# Elastic constant C44, lattice parameter a and shear modulus for a set of crystals of space group F-43m that contain gallium

This entry covers 10 crystals of space group F-43m that contain gallium. Their elastic constant C44, lattice parameter a and shear modulus were calculated with PBEsol, using VASP 6.6.1.

| crystal | C44 (GPa) | a (Å) | shear modulus (GPa) |
|---|---|---|---|
| MgGa4CdO8 | 93.9 | 8.5109 | 65 |
| MgZrGaRu | 69.4 | 6.4283 | 41 |
| Li2GaPt | 66.9 | 5.9854 | 37 |
| LiGaCdPt | 49.2 | 6.2799 | 25 |
| LiGaInPt | 43.5 | 6.3243 | 26 |
| Na2GaIn | 18.3 | 7.0786 | 14 |
| KMg2Ga | 10.5 | 7.4006 | 8 |
| SrTiGaIr | 7.1 | 6.5528 | 14 |
| KAl2Ga | 2.0 | 6.9899 | 5 |
| KGaIn2 | 1.1 | 7.4334 | 2 |

The shear modulus ranges from 2 GPa for KGaIn2 to 65 GPa for MgGa4CdO8. Crystals with a higher shear modulus mostly have a higher elastic constant C44 as well. The tendency has exceptions.

Compare LiGaInPt with LiGaCdPt. The shear modulus of LiGaInPt is higher, at 26 GPa versus 25 GPa. Its elastic constant C44, at 43.5 GPa versus 49.2 GPa, is lower all the same. The mean shear modulus is 5 GPa for the 3 crystals that contain potassium. It is 32 GPa for the remaining ones.